Each of the 15 crystals that contain platinum in the table was calculated with PET-OMAD-S in UPET 0.3.1, and the columns give the Debye temperature, minimum optical phonon frequency and maximum zone-centre phonon frequency without LO shift that came out.

\begin{tabular}{lrrrr}
\hline
crystal & structure & elastic Debye temperature (K) & min. optical phonon at Γ (cm⁻¹) & max. phonon at Γ, no LO shift (cm⁻¹) \\
\hline
MgPtPb & Imma & 206.8 & -41 & 298 \\
Hf5Pt3Si8 & Pm & 297.9 & 37 & 431 \\
PtBi2 & Pa-3 & 163.2 & 39 & 141 \\
AgPt & P-3m1 & 259.4 & 43 & 185 \\
Pd2PtBi3 & R-3c & 175.5 & 52 & 179 \\
LaPt & Cmcm & 91.6 & 56 & 115 \\
ZrPtSi2 & Pmc2\_1 & 343.0 & 61 & 370 \\
CaPt5 & P6/mmm & 295.7 & 62 & 237 \\
TiPt3Si4 & Pm & 322.2 & 65 & 405 \\
CuPtSb2 & P-3m1 & 221.1 & 72 & 211 \\
LuPt3 & Cu3Au type & 274.6 & 115 & 146 \\
AlCuPt & Imm2 & 319.8 & 123 & 281 \\
PtSnO4 & P2/m & 455.1 & 150 & 740 \\
VPt & P4/mmm & 446.1 & 176 & 232 \\
PtIrSi & half-Heusler & 323.0 & 186 & 368 \\
\hline
\end{tabular}

Crystals with a higher Debye temperature tend to have a higher maximum zone-centre phonon frequency without LO shift as well, though this is not a strict rule. An example that breaks the trend is VPt, which has a higher Debye temperature than Hf5Pt3Si8 (446.1 K and 297.9 K) but a maximum zone-centre phonon frequency without LO shift that is lower (232 cm⁻¹ and 431 cm⁻¹). The Debye temperature spans the range from 91.6 K for LaPt to 455.1 K for PtSnO4. In the phonon table, a negative frequency stands for an imaginary one. Where one appears, the structure is not stable in this form.